# Calculated distance to the site's neighbours and change in volume per atom of bismuth-doped crystals that contain silicon

For 10 bismuth-doped crystals that contain silicon, the table gives the distance to the site's neighbours and change in volume per atom as calculated with PBEsol in VASP.

| crystal | crystal structure | defect | mean distance to neighbours (Å) | change in volume (%) |
|---|---|---|---|---|
| MoSiSn | P3_212 | Bi-doped, cell of 27 atoms | 2.8747 | 1.44 |
| Si | R-3m | Bi-doped, +1% biaxial strain in the (111) plane, cell of 32 atoms | 2.6433 | 0.77 |
| Si3GeO8 | Immm | Bi-doped, cell of 48 atoms | 2.0990 | 4.07 |
| Si3Sn | P3m1 | Bi-doped, cell of 36 atoms | 2.6563 | 0.64 |
| Si9Ge2C | P3m1 | Bi-doped, cell of 36 atoms | 2.6677 | 1.60 |
| SiGe2SnO8 | C2 | Bi-doped, cell of 24 atoms | 2.1187 | 6.07 |
| Si3N4 | P6_3/m | Bi-doped, cell of 28 atoms | 2.1163 | 5.79 |
| SiC | zinc blende | Bi-doped, cell of 32 atoms | 2.1607 | 3.59 |
| Si3Ge2SnN8 | Pm | Bi-doped, cell of 28 atoms | 2.1523 | 3.20 |
| Li2TiSiO5 | P4/nmm | Bi-doped, cell of 36 atoms | 2.0634 | 4.48 |

For distance to the site's neighbours, the values run between 2.0634 Å for Bi-doped Li2TiSiO5 and 2.8747 Å for Bi-doped MoSiSn. In most cases, a larger distance to the site's neighbours goes together with a smaller change in volume per atom. One departure is seen for Bi-doped MoSiSn, whose distance to the site's neighbours of 2.8747 Å is larger than the 2.6563 Å of Bi-doped Si3Sn, while its change in volume per atom of 1.44 % is larger than the 0.64 % of Bi-doped Si3Sn. Bi-doped Si9Ge2C and Bi-doped Si likewise go against it. With 2.6677 Å, Bi-doped Si9Ge2C has a larger distance to the site's neighbours than Bi-doped Si with 2.6433 Å, yet the change in volume per atom of Bi-doped Si9Ge2C (1.60 %) is larger than that of Bi-doped Si (0.77 %).